**Crystals of space group Imm2 compared by formation energies**

Using PBEsol as implemented in Quantum ESPRESSO 7.5, we obtain the formation energies of 13 crystals of space group Imm2, shown in the table. We take the mean atomic mass from the formula, so it does not depend on the calculations.

```
crystal	formation energy (eV/atom)	mean atomic mass (u)
BaCaTi2O6	-3.2069	36.91
HfTi4CN4	-1.7719	43.80
SrCaCu3O5	-1.5243	39.83
Zn3Cd2O5	-1.2589	50.10
AlGa2In2N5	-0.5195	46.61
Ga3As2P	-0.3395	65.00
Cu2GeSe2S	-0.2574	64.95
TiNbMo2	-0.1327	83.17
AlGaInSb3	-0.0881	96.13
GaIn4Sb5	-0.0771	113.78
FeCoNiPt	-0.0745	92.14
Ga2SbAs2P	0.0129	73.67
Nb4SiGe2Sn3	0.0198	90.11
```

The mean atomic mass mostly increases along with the formation energy: a higher formation energy usually comes with a higher mean atomic mass. Compared with AlGaInSb3, Ga2SbAs2P has a higher formation energy (0.0129 eV/atom against -0.0881 eV/atom) but a lower mean atomic mass (73.67 u against 96.13 u), contrary to the trend. The formation energy ranges from -3.2069 eV/atom for BaCaTi2O6 to 0.0198 eV/atom for Nb4SiGe2Sn3.